## Crystals of space group P-3m1: elastic constant C12 and shear modulus

Calculations with PET-OMAD-S in UPET 0.3.1 gave the elastic constant C12 and shear modulus shown here. The set covers 11 crystals of space group P-3m1.

```
crystal   C12 (GPa)  shear modulus (GPa)
TiAl2Ru3     138.12                 93.3
Zr2NbC2N     135.37                153.6
Hf2TiC2N     123.37                177.4
ScIn2N3      111.86                100.5
CuPtSn2       90.72                 36.7
CuAu5Sn6      73.77                 25.8
ZnPtSn2       72.03                 22.5
Zr4Al2CN      71.55                 82.9
Sn6SeS5       35.28                 24.8
Pb3Te2S       24.39                 19.1
CsAu3Se2      10.36                  5.4
```

- Top of the range in shear modulus: Hf2TiC2N, 177.4 GPa. Bottom: CsAu3Se2, 5.4 GPa.
- In most cases, where the shear modulus is higher, the elastic constant C12 is higher.
- Hf2TiC2N goes against this. Its shear modulus is higher than that of TiAl2Ru3 (177.4 GPa against 93.3 GPa). Yet its elastic constant C12 is lower (123.37 GPa against 138.12 GPa).